# Crystals that contain aluminium: volume per atom and density

We calculated volume per atom and density for 6 crystals that contain aluminium with PBE. VASP was used for all runs. The results are listed below.

```
crystal	structure	volume per atom (Å³)	density (g/cm³)
AlGaIn6Te8	Amm2	33.09	5.666
AlGaInSb2As	Cm	29.86	4.912
Al2Ga4Bi3P3	P-4m2	26.52	5.494
Al2Ga5In3As10	Pm	25.43	4.886
Al5Cu	P-3m1	15.69	3.501
TiAl3C3	P6_3/mmc	11.07	3.531
```

Crystals with a larger volume per atom mostly have a higher density as well. An exception: AlGaInSb2As has a larger volume per atom than Al2Ga4Bi3P3 (29.86 Å³ against 26.52 Å³), yet its density of 4.912 g/cm³ is lower than the 5.494 g/cm³ of Al2Ga4Bi3P3.

To get the density in g/cm³, take the mean atomic mass in u, divide it by the volume per atom in Å³, and multiply by 1.6605. The mean volume per atom is 29.46 Å³ for crystals that contain indium, of which there are 3. For the rest it is 17.76 Å³. AlGaIn6Te8 has the largest volume per atom in the table, at 33.09 Å³. TiAl3C3 has the smallest, at 11.07 Å³.